This update covers 7 crystals of three elements, with the volume per atom and maximum atomic spin moment of each calculated with revPBE in Quantum ESPRESSO.

| crystal | volume per atom (Å³) | max. spin moment of an atom (μB) |
|---|---|---|
| CoRu2Mo (P-6m2) | 13.8 | 1.6 |
| CoRu2W (P-6m2) | 14.0 | 1.6 |
| Fe2PI (P-6m2) | 18.3 | 2.1 |
| FeCo2Ge (Heusler) | 12.0 | 2.9 |
| MnNiSb (half-Heusler) | 17.8 | 3.7 |
| MnPtSb (half-Heusler) | 20.7 | 4.0 |
| MnAuSb (half-Heusler) | 23.0 | 4.3 |

On the whole, the maximum atomic spin moment follows the volume per atom upward, although some crystals may not fit the trend. Compare CoRu2W with FeCo2Ge. The volume per atom is larger for CoRu2W (14.0 Å³ against 12.0 Å³), but the maximum atomic spin moment of CoRu2W is smaller (1.6 μB against 2.9 μB). For the 3 crystals that contain antimony, the maximum atomic spin moment comes to 4.0 μB on average, against 2.0 μB for the remaining ones.